Calculations with Stillinger-Weber in LAMMPS 22 Jul 2025 supplied the elastic constant C33, maximum zone-centre phonon frequency without LO shift, elastic constant C12 and elastic constant C13 shown below for 13 crystals of space group R3m that contain selenium.

<table>
<tr><th>crystal</th><th>C33 (GPa)</th><th>max. phonon at Γ, no LO shift (cm⁻¹)</th><th>C12 (GPa)</th><th>C13 (GPa)</th></tr>
<tr><td>Zn5SeS4</td><td>129.98</td><td>467</td><td>63.9</td><td>63.38</td></tr>
<tr><td>ZnCdSeS</td><td>128.64</td><td>425</td><td>41.1</td><td>39.81</td></tr>
<tr><td>Zn7Se2S5</td><td>128.28</td><td>466</td><td>63.7</td><td>61.94</td></tr>
<tr><td>Zn5Te2SeS2</td><td>124.74</td><td>440</td><td>83.2</td><td>61.18</td></tr>
<tr><td>ZnCd3SeS3</td><td>124.08</td><td>411</td><td>40.6</td><td>35.59</td></tr>
<tr><td>Cd7SeS6</td><td>119.68</td><td>380</td><td>33.8</td><td>30.08</td></tr>
<tr><td>Cd7Se2S5</td><td>116.33</td><td>377</td><td>33.8</td><td>30.12</td></tr>
<tr><td>Cd3Hg4Se3S4</td><td>103.05</td><td>363</td><td>40.5</td><td>38.08</td></tr>
<tr><td>Cd3Hg2Se3S2</td><td>101.76</td><td>361</td><td>38.1</td><td>35.20</td></tr>
<tr><td>Zn2Cd5Se6S</td><td>99.77</td><td>365</td><td>39.0</td><td>32.59</td></tr>
<tr><td>Hg7Se2S5</td><td>99.15</td><td>345</td><td>48.6</td><td>44.89</td></tr>
<tr><td>HgCdSe2</td><td>91.07</td><td>249</td><td>36.1</td><td>33.36</td></tr>
<tr><td>Cd3HgTe3Se</td><td>77.12</td><td>235</td><td>31.5</td><td>29.10</td></tr>
</table>

In this table the highest maximum zone-centre phonon frequency without LO shift belongs to Zn5SeS4 (467 cm⁻¹) and the lowest to Cd3HgTe3Se (235 cm⁻¹). A higher elastic constant C33 generally goes with a higher maximum zone-centre phonon frequency without LO shift in this table, with some exceptions. Compared with Zn7Se2S5, ZnCdSeS has the higher elastic constant C33 (128.64 GPa against 128.28 GPa) and yet the lower maximum zone-centre phonon frequency without LO shift (425 cm⁻¹ against 466 cm⁻¹).